The table below gives the minimum optical phonon frequency, formation energy and volume per atom of 18 crystals of space group I-4m2 that contain selenium. I calculated all values with PET-MAD-S 1.6 in UPET.

| crystal | min. optical phonon at Γ (cm⁻¹) | formation energy (eV/atom) | volume per atom (Å³) |
|---|---|---|---|
| ZrSeSN2 | -81.49 | -0.1641 | 15.9 |
| Zn3Be2Se4S | 61.69 | -0.9133 | 19.8 |
| ScBSe3 | 42.27 | -0.8060 | 20.6 |
| Zn5TeSe2S2 | 52.61 | -0.8491 | 22.5 |
| Sc2SnSe4 | 43.96 | -1.4002 | 25.3 |
| GeSb2Se4 | -141.39 | -0.1208 | 26.3 |
| InGeBiSe4 | -119.72 | -0.3115 | 26.6 |
| Sc2GeTe2Se2 | -97.01 | -1.1319 | 26.8 |
| In4Te2SeS | -67.72 | -0.4654 | 27.1 |
| Hg3SeS2 | 21.93 | -0.2331 | 27.3 |
| ZnHg4Se5 | 18.95 | -0.3699 | 28.2 |
| Cd4HgSe5 | 22.19 | -0.6624 | 29.0 |
| MgScSe2I | 36.69 | -1.4323 | 29.6 |
| Cd5TeSe4 | 32.92 | -0.7190 | 30.1 |
| GeBi2Te2Se2 | -127.22 | -0.1241 | 31.3 |
| Hg3Pb2Se5 | -32.39 | -0.3195 | 33.4 |
| Hg3Te2Se | 16.52 | -0.2199 | 33.6 |
| CdPb4Se5 | -44.12 | -0.4874 | 37.1 |

Among these crystals, the minimum optical phonon frequency reaches its maximum of 61.69 cm⁻¹ for Zn3Be2Se4S and its minimum of -141.39 cm⁻¹ for GeSb2Se4. Where one crystal has a higher formation energy than another, its minimum optical phonon frequency is in most cases lower. The tendency does not hold for Hg3SeS2 and Sc2GeTe2Se2. The formation energy is -0.2331 eV/atom for Hg3SeS2 and -1.1319 eV/atom for Sc2GeTe2Se2, so it is higher for Hg3SeS2, whereas the minimum optical phonon frequency of Hg3SeS2 (21.93 cm⁻¹) is higher than that of Sc2GeTe2Se2 (-97.01 cm⁻¹). Where the table gives a phonon frequency with a minus sign, the frequency is in fact imaginary. Such a mode means that the crystal is not stable in the form I computed.